Calculated effective hole mass, minimum direct gap and effective electron mass of crystals that contain lutetium

We used VASP with PBEsol to calculate the effective hole mass, minimum direct gap and effective electron mass of 11 crystals that contain lutetium. The table shows the values. The mean atomic mass needs no calculation. It follows from the formula.

| crystal | mean atomic mass (u) | hole mass (mₑ) | minimum direct gap (eV) | electron mass (mₑ) |
|---|---|---|---|---|
| Lu2YSc3O9 (P3m1) | 47.85 | 0.9 | 3.8 | 1.4 |
| LuScB2S6 (R-3) | 43.39 | 0.6 | 2.0 | 0.9 |
| LuMgScO4 (I4mm) | 44.03 | 1.2 | 3.1 | 0.7 |
| LuScO3 (R-3c) | 53.58 | 0.8 | 2.9 | 0.6 |
| LuHfAlO5 (Amm2) | 57.55 | 1.7 | 3.5 | 0.5 |
| CsLuHf2O6 (Pmm2) | 76.09 | 1.2 | 4.2 | 0.4 |
| KLuCdH6 (P3m1) | 36.95 | 0.3 | 1.3 | 0.4 |
| LuScIn2O6 (I-42m) | 54.56 | 0.8 | 1.7 | 0.4 |
| Na2LuAgI6 (Fm-3m) | 109.02 | 0.4 | 2.1 | 0.3 |
| LuAgS2 (I4_1/amd) | 86.74 | 0.4 | 2.5 | 0.3 |
| LuScIn2N4 (P2/m) | 63.20 | 0.4 | 2.0 | 0.2 |

- There is a tendency for the effective hole mass to increase with the minimum direct gap.
- The tendency does not hold for LuAgS2 and LuScIn2O6. Although the minimum direct gap of LuAgS2 is larger (2.5 eV against 1.7 eV), its effective hole mass is smaller (0.4 mₑ against 0.8 mₑ).
- At 4.2 eV, the minimum direct gap of CsLuHf2O6 is the largest in the set. The minimum direct gap of KLuCdH6 is the smallest, at 1.3 eV.
- For the 6 crystals that contain oxygen, the mean minimum direct gap is 3.2 eV, against 2.0 eV for the rest.